We calculate the effective hole mass and effective electron mass of 9 crystals of space group P3m1 that contain sulfur with LDA, running CP2K 2026.2, and collect the results in this table. All structures use geometries that PBE+D3(BJ) relaxed beforehand. The mean atomic mass column needs only the formula of each crystal, not a calculation.

```
crystal      mean atomic mass (u)  hole mass (mₑ)  electron mass (mₑ)
Al8Se5S3                     44.2           0.443               0.660
Al4TeSe2S                    53.2           0.307               0.454
Al3Ga5Se6S2                  60.5           0.294               0.171
Ga3InSeS3                    62.4           0.278               0.137
Ga8Se5S3                     65.6           0.226               0.121
GaIn3S4                      67.8           0.210               0.120
Ga3InSe3S                    74.1           0.174               0.092
GaInSeS                      73.9           0.172               0.092
Ga3In5Se6S2                  82.6           0.120               0.069
```

The effective hole mass and the effective electron mass tend to rise together: a larger effective hole mass usually comes with a larger effective electron mass. The mean effective hole mass is 0.348 mₑ among the 3 crystals that contain aluminium and 0.197 mₑ among the others. The table's largest effective hole mass belongs to Al8Se5S3 (0.443 mₑ), its smallest to Ga3In5Se6S2 (0.120 mₑ).